### A table of ionisation energy and band gap for films with (11-20) faces

For 14 films with (11-20) faces the table gives ionisation energy and band gap, each value calculated at the r2SCAN level with the unnamed code.

```
crystal             crystal structure                     film  ionisation energy (eV)  band gap (eV)
LiAlO2(11-20)                    R-3m                    8.4 Å                   6.093           4.24
Zn2Cd3Te3S2(11-20)                R3m                    4.3 Å                   5.863           2.62
MgZn3O4(11-20)                    R3m                    6.4 Å                   5.845           2.10
Hg3TeS2(11-20)                   P3m1                    6.6 Å                   5.526           1.05
In3AsP2(11-20)                   P3m1                    4.3 Å                   5.513           2.02
Li2HCl(11-20)                    R-3m                    5.0 Å                   5.348           4.01
GaInSbN(11-20)                    R3m                    3.9 Å                   5.274           1.75
Ca6Pb4S5F10(11-20)                  –  10 Å, Pb at the surface                   5.155           2.59
Ga4BSb2As3(11-20)                 R3m                    8.0 Å                   4.935           0.75
Al2SbP(11-20)                    P3m1                   18.4 Å                   4.836           1.01
SiGe(11-20)                     P-6m2          9.8 Å, H-capped                   4.730           1.49
SrMg2As2(11-20)                 P-3m1                   13.2 Å                   4.423           1.76
Sr2Au2AsP(11-20)                P-6m2                   11.0 Å                   3.808           0.20
K2PtC2(11-20)                   P-3m1                   10.2 Å                   2.214           0.77
```

- LiAlO2(11-20) comes out with the highest ionisation energy in the table, 6.093 eV, while K2PtC2(11-20) has the lowest, 2.214 eV.
- The ionisation energy and the band gap go the same way on the whole, in that the higher the one, the larger the other, as a rule rather than without fail.
- Compare Hg3TeS2(11-20) with Ca6Pb4S5F10(11-20). The ionisation energy is higher for Hg3TeS2(11-20) (5.526 eV against 5.155 eV), but the band gap of Hg3TeS2(11-20) is smaller (1.05 eV against 2.59 eV).
- Another exception shows up when you put MgZn3O4(11-20) next to Li2HCl(11-20). The ionisation energy of MgZn3O4(11-20) is higher, 5.845 eV to 5.348 eV, while its band gap is smaller, 2.10 eV to 4.01 eV.